# Results for crystals of three elements: bulk modulus and shear modulus

Below: bulk modulus and shear modulus for 10 crystals of three elements, as calculated with PBEsol in GPAW 26.7.0.

| crystal | structure | bulk modulus (GPa) | shear modulus (GPa) |
|---|---|---|---|
| BaNbO3 | cubic perovskite | 186.4 | 97.59 |
| AlIn2Sb3 | I-4m2 | 47.4 | 23.71 |
| PbSnS2 | P4/mmm | 61.8 | 32.42 |
| Hf2N2O | I4/mmm | 168.6 | 42.51 |
| FeTeSe | Pmn2_1 | 122.6 | 89.24 |
| CuInS2 | P-4m2 | 76.9 | 26.13 |
| NbRuGe | P-6m2 | 228.4 | 93.05 |
| NaCaO2 | P4/mmm | 82.8 | 34.52 |
| Li2CdIr | F-43m | 84.8 | 21.90 |
| ZrTaGe2 | R-3m | 140.7 | 59.55 |

In most cases, a crystal with a higher bulk modulus also showed a higher shear modulus. One case ran the other way: Li2CdIr, with the higher bulk modulus (84.8 GPa against 61.8 GPa for PbSnS2), had a shear modulus of 21.90 GPa, lower than the 32.42 GPa of PbSnS2. The bulk modulus was highest for NbRuGe (228.4 GPa) and lowest for AlIn2Sb3 (47.4 GPa).